Below are 9 crystals that contain arsenic with their Poisson's ratio and estimated Vickers hardness. All values were calculated in the unnamed code at the r2SCAN+D3(BJ) level.

\begin{tabular}{lrrr}
\hline
crystal & structure & Poisson's ratio & estimated Vickers hardness (GPa) \\
\hline
Ga4AsP3 & Cm & 0.234 & 8 \\
Al4AsP3 & Cm & 0.263 & 8 \\
Al2AsP & R3m & 0.261 & 7 \\
Al3Ga2InAs6 & P31m & 0.262 & 6 \\
Al3In3SbAs3P2 & P31m & 0.282 & 5 \\
In4AsP3 & Cm & 0.291 & 5 \\
In2AsP & R3m & 0.291 & 5 \\
InAs & zinc blende & 0.292 & 4 \\
In6Sb2As3P & P31m & 0.296 & 4 \\
\hline
\end{tabular}

On the whole, crystals with a higher estimated Vickers hardness have a lower Poisson's ratio, though not without exception. Against the trend, Al4AsP3 has a Poisson's ratio of 0.263, higher than the 0.261 of Al2AsP, even though its estimated Vickers hardness of 8 GPa is higher than the 7 GPa of Al2AsP. The Poisson's ratio shows no steady trend as one element is swapped for the next down its group (Al4AsP3 0.263, Ga4AsP3 0.234, In4AsP3 0.291).

Whether every crystal here can be made is not something these calculations show. Some are purely on paper.